Calculated minimum direct gap, lattice parameter c and formation energy of crystals of space group R-3

This table lists the minimum direct gap, lattice parameter c and formation energy of 6 crystals of space group R-3, calculated with PBE+D3(BJ) in CP2K 2026.2. The mean atomic mass isn't a calculated result. It follows directly from the formula.

| crystal | mean atomic mass (u) | minimum direct gap (eV) | c (Å) | formation energy (eV/atom) |
|---|---|---|---|---|
| GaInS3 | 56.14 | 0.60 | 17.2042 | -0.68 |
| CdSnO3 | 55.82 | 0.99 | 15.1067 | -1.35 |
| ZnSnO3 | 46.42 | 1.29 | 14.1143 | -1.47 |
| GaInO3 | 46.51 | 1.63 | 14.2379 | -1.71 |
| ZnSiO3 | 28.29 | 3.92 | 13.8834 | -2.18 |
| AlGaO3 | 28.94 | 3.98 | 13.3322 | -2.46 |

Crystals with a higher mean atomic mass tend to have a larger lattice parameter c as well. AlGaO3 doesn't follow this tendency: its mean atomic mass is higher than that of ZnSiO3 (28.94 u against 28.29 u), yet its lattice parameter c is smaller (13.3322 Å against 13.8834 Å).